### Electron affinity and band gap across films that contain oxygen

What we had here were 7 films that contain oxygen, and for each of them we calculated the electron affinity and band gap with PBE, using CP2K 2026.2. We did not relax the structures in these runs. That had been done beforehand with PBEsol.

| crystal | crystal structure | film | electron affinity (eV) | band gap (eV) |
|---|---|---|---|---|
| HfSnO4(010) | P2_1/c | 9.6 Å | 5.33 | 2.488 |
| CdAs2O6(11-20) | P-31m | 9.8 Å | 6.14 | 1.464 |
| Y2TeO6(10-11) | R-3 | 14.7 Å | 3.12 | 2.804 |
| Zn2GeO4(110) | I-42d | 7.6 Å | 5.18 | 2.261 |
| LaScO3(001) | Pnma | 8.5 Å | 2.00 | 3.615 |
| MgO(10-10) | wurtzite | 8.6 Å | 2.55 | 2.676 |
| TaBO4(110) | I4_1/amd | 8.8 Å | 4.71 | 3.389 |

Looking down the electron affinity column, CdAs2O6(11-20) came out on top with 6.14 eV, while LaScO3(001) was at the other end with 2.00 eV. On the whole, band gap and electron affinity pulled in opposite directions here. Where the band gap was larger, the electron affinity was mostly smaller. TaBO4(110) and MgO(10-10) were among the cases that broke the trend. With 3.389 eV, TaBO4(110) had a band gap that was larger than the 2.676 eV of MgO(10-10), and still its electron affinity of 4.71 eV was larger than the 2.55 eV of MgO(10-10).